# Comparing band gap and lattice parameter a among crystals of space group I4_1md

For 6 crystals of space group I4_1md, we collect here the band gap and lattice parameter a as calculated with rev-vdW-DF2 using VASP 6.6.1. The mean atomic mass is not a calculated result but follows directly from the chemical formula.

\begin{tabular}{lrrr}
\hline
crystal & band gap (eV) & a (Å) & mean atomic mass (u) \\
\hline
AlIrO4 & 0.00 & 6.29 & 47.20 \\
HfTiO4 & 2.32 & 6.69 & 48.39 \\
GaIrO4 & 0.00 & 6.38 & 54.32 \\
InIrO4 & 0.00 & 6.60 & 61.84 \\
Ga2TeS2 & 1.92 & 7.11 & 66.23 \\
Bi2TeS2 & 0.86 & 6.95 & 121.94 \\
\hline
\end{tabular}

Looking down the table, the crystals with a higher mean atomic mass mostly show a larger lattice parameter a as well. Still, there are departures from the trend, such as GaIrO4 and HfTiO4. Here GaIrO4 has the higher mean atomic mass, at 54.32 u against 48.39 u, while its lattice parameter a is smaller, at 6.38 Å against 6.69 Å. For the series AlIrO4 6.29 Å, GaIrO4 6.38 Å, InIrO4 6.60 Å, where only one element changes down a group, the lattice parameter a goes up at every step.